### Calculated density, Young's modulus and transverse speed of sound for crystals that contain tellurium

Calculated density, Young's modulus and transverse speed of sound of 12 crystals that contain tellurium. Method Stillinger-Weber, program LAMMPS.

```
crystal,structure,density (g/cm³),Young's modulus (GPa),transverse speed of sound (km/s)
Hg7Te5Se2,Cm,8.1,41.4,1.37
CdHg4Te5,Imm2,7.6,41.3,1.42
Cd2HgTe3,P3m1,6.6,47.3,1.65
Zn3Cd4HgTe8,C2,6.1,51.3,1.79
Cd4HgTe4S,Imm2,6.2,53.4,1.81
Cd6Te4SeS,P3,5.7,60.6,2.03
Zn5HgTe3Se3,P3m1,6.1,69.8,2.08
Cd3TeS2,I-4m2,5.3,76.2,2.39
Cd8TeSe4S3,R3m,5.5,81.2,2.44
Zn5Te2Se2S,Cm,5.2,88.8,2.54
Zn6Te3SeS2,P31m,5.1,93.4,2.62
Zn2Cd4TeS5,C2,4.9,93.3,2.74
```

Zn2Cd4TeS5 has the highest transverse speed of sound (2.74 km/s), and Hg7Te5Se2 has the lowest transverse speed of sound (1.37 km/s). Crystals with a higher transverse speed of sound mostly have a higher Young's modulus. For CdHg4Te5 the transverse speed of sound is higher than for Hg7Te5Se2 (1.42 km/s, 1.37 km/s), but the Young's modulus is lower (41.3 GPa, 41.4 GPa). For the 6 crystals that contain mercury, the mean transverse speed of sound is 1.69 km/s, compared with 2.46 km/s for the rest.